The table covers 10 crystals of two elements. Its columns give the volume per atom and density, as calculated with revPBE+D4 in the unnamed code. The mean atomic mass was not computed in the calculations. It is derived from the formula.

| crystal | volume per atom (Å³) | density (g/cm³) | mean atomic mass (u) |
|---|---|---|---|
| LiO (CsCl type) | 7.7 | 2.48 | 11.47 |
| NiO (rock salt) | 9.2 | 6.75 | 37.35 |
| CoO (rock salt) | 9.4 | 6.58 | 37.47 |
| TaSi2 (P6_422) | 14.2 | 9.22 | 79.04 |
| PtMo (WC type) | 15.0 | 16.10 | 145.52 |
| ScAl3 (Cu3Au type) | 16.6 | 3.15 | 31.48 |
| AuSn (NiAs type) | 22.8 | 11.49 | 157.84 |
| BiTe (rock salt) | 32.7 | 8.54 | 168.29 |
| PbTe (rock salt) | 33.9 | 8.20 | 167.40 |
| TlBr (CsCl type) | 35.5 | 6.66 | 142.14 |

- The table shows a tendency. The higher the mean atomic mass, the larger the volume per atom, in most cases.
- The tendency does not hold for CoO and ScAl3. The mean atomic mass of CoO is higher: 37.47 u against 31.48 u. But its volume per atom is smaller: 9.4 Å³ against 16.6 Å³.
- The mean atomic mass of AuSn, 157.84 u, is higher than the 142.14 u of TlBr. Even so, the volume per atom of AuSn is smaller, at 22.8 Å³ compared with 35.5 Å³ for TlBr. This is also an exception.
- The 3 crystals that contain oxygen have a mean volume per atom of 8.8 Å³. The others have a mean of 24.4 Å³.